## Formation energy, density of states near the Fermi level, maximum atomic spin moment and mean nearest-neighbour distance for a set of crystals that contain caesium

We calculated the formation energy, density of states near the Fermi level, maximum atomic spin moment and mean nearest-neighbour distance for 12 crystals that contain caesium and collected the results in the table below. The method was PBE, and the program was VASP.

\begin{tabular}{lrrrr}
\hline
crystal & formation energy (eV/atom) & DOS within 0.2 eV of the Fermi level (states/eV per atom) & max. spin moment of an atom (μB) & mean nearest-neighbour distance (Å) \\
\hline
CsLuMn2O6 (P-6m2) & -1.7143 & 0.135 & 2.66 & 2.089 \\
CsCoCl3 (P6\_3/mmc) & -1.2198 & 0.755 & 2.48 & 2.689 \\
CsMn2B2 (I4/mmm) & 0.1840 & 0.388 & 2.11 & 2.375 \\
CsMn2P2 (I4/mmm) & -0.5126 & 0.653 & 1.89 & 2.550 \\
Cs2MoBr3Cl3 (R3m) & -1.3789 & 0.745 & 1.68 & 2.772 \\
CsYV2O6 (P4/mmm) & -2.4235 & 0.410 & 0.99 & 2.088 \\
Cs2TlNiF6 (Fm-3m) & -2.1961 & 0.280 & 0.96 & 2.270 \\
CsKFe4As4 (Cmmm) & -0.2755 & 0.814 & 0.92 & 2.584 \\
Cs2BaTiS4 (P-3m1) & -1.1513 & 0.794 & 0.62 & 2.979 \\
Cs2TiAsP (Immm) & -0.2724 & 0.457 & 0.62 & 2.891 \\
CsCuCl3 (P6\_3/mmc) & -1.1296 & 0.817 & 0.53 & 2.701 \\
CsNi2Se2 (I4/mmm) & -0.5221 & 1.142 & 0.47 & 2.648 \\
\hline
\end{tabular}

Next we compared the density of states near the Fermi level with the maximum atomic spin moment. Crystals with a higher density of states near the Fermi level mostly had a smaller maximum atomic spin moment, though not in every case. The trend did not hold for every pair. CsCoCl3 had the higher density of states near the Fermi level (0.755 states/eV per atom against 0.280 states/eV per atom), yet its maximum atomic spin moment (2.48 μB) was larger than that of Cs2TlNiF6 (0.96 μB).